### Calculated product of resistivity and mean free path and Drude plasma energy of crystals of two elements

The following 6 crystals of two elements are shown with product of resistivity and mean free path and Drude plasma energy. The calculations used LAK and were run in VASP. Before these calculations, all crystal structures had been relaxed with PBE. Unlike the other values, the mean atomic mass follows directly from the formula.

| crystal | structure | mean atomic mass (u) | resistivity × mean free path (×10⁻¹⁶ Ω m²) | Drude plasma energy (eV) |
|---|---|---|---|---|
| TaIn | CsCl type | 148 | 7.591 | 6.2 |
| AlAg | P4/mmm | 67 | 8.929 | 8.1 |
| MoP | WC type | 63 | 11.713 | 5.4 |
| InRh | CsCl type | 109 | 14.236 | 5.0 |
| MoSb | WC type | 109 | 15.537 | 4.4 |
| AlRh | CsCl type | 65 | 18.160 | 4.8 |

At 8.1 eV, the Drude plasma energy of AlAg is the highest here. The Drude plasma energy of MoSb, 4.4 eV, is the lowest. The Drude plasma energy and the product of resistivity and mean free path tend to run opposite. A higher Drude plasma energy usually comes with a smaller product of resistivity and mean free path. AlAg and TaIn go against this. The Drude plasma energy of AlAg is higher, 8.1 eV against 6.2 eV. Yet its product of resistivity and mean free path is larger, 8.929 ×10⁻¹⁶ Ω m² against 7.591 ×10⁻¹⁶ Ω m².